**Table of change in volume per atom, distance to the site's neighbours and substitution energy, point defects in crystals that contain gallium**

The table below lists the change in volume per atom, distance to the site's neighbours and substitution energy of 13 point defects in crystals that contain gallium, calculated with PET-OMat-S+D3(BJ) in UPET 0.3.1.

| crystal | crystal structure | defect | change in volume (%) | mean distance to neighbours (Å) | substitution energy (eV) |
|---|---|---|---|---|---|
| AlGa5As3P3 | Cm | Ge-doped, cell of 36 atoms | 0.22 | 2.3900 | 1.1 |
| Ga2S3 | P6_1 | Sb-doped, cell of 30 atoms | 1.75 | 2.6144 | 2.3 |
| GaInTeSe | P3m1 | Si-doped, cell of 32 atoms | −0.41 | 2.6100 | 1.1 |
| GaInSb2 | P1 | Se-doped, cell of 36 atoms | −0.38 | 2.7096 | −0.5 |
| GaIn2AsP2 | Cm | Hg-doped, cell of 36 atoms | −0.15 | 2.5638 | 1.1 |
| Ga8Se5S3 | P3m1 | Si-doped, cell of 48 atoms | −0.49 | 2.3755 | 1.1 |
| AlGaCu2S4 | I-4 | Si-doped, cell of 32 atoms | −0.64 | 2.1719 | 2.1 |
| GaAs | zinc blende | Be-doped, cell of 54 atoms | −1.24 | 2.2764 | 0.3 |
| AlGaO3 | R3c | Sn-doped, cell of 40 atoms | 1.54 | 2.0742 | 2.2 |
| Al3GaO6 | R3 | Hg-doped, cell of 40 atoms | 3.20 | 2.3177 | 6.2 |
| GaIn4AsP4 | R3m | Ge-doped, cell of 30 atoms | 0.88 | 2.5817 | 1.3 |
| Ga2SeS | P3m1 | Ge-doped, cell of 32 atoms | 0.31 | 2.3998 | 1.3 |
| Ga4TeSeS2 | P3m1 | Br-doped, cell of 32 atoms | −0.63 | 2.6148 | −0.7 |

Hg-doped Al3GaO6 shows the highest substitution energy, 6.2 eV, whereas Br-doped Ga4TeSeS2 shows the lowest, −0.7 eV. A higher substitution energy generally goes together with a larger change in volume per atom in this table. Comparing Si-doped AlGaCu2S4 with Ge-doped AlGa5As3P3 gives a counterexample. The substitution energy is higher for Si-doped AlGaCu2S4 (2.1 eV against 1.1 eV), while the change in volume per atom is smaller (−0.64 % against 0.22 %). For the 4 entries that contain aluminium, the substitution energy averages 2.9 eV. The remaining entries average 0.8 eV.

The defects are neutral, and their energies refer to atoms exchanged with the pure elements.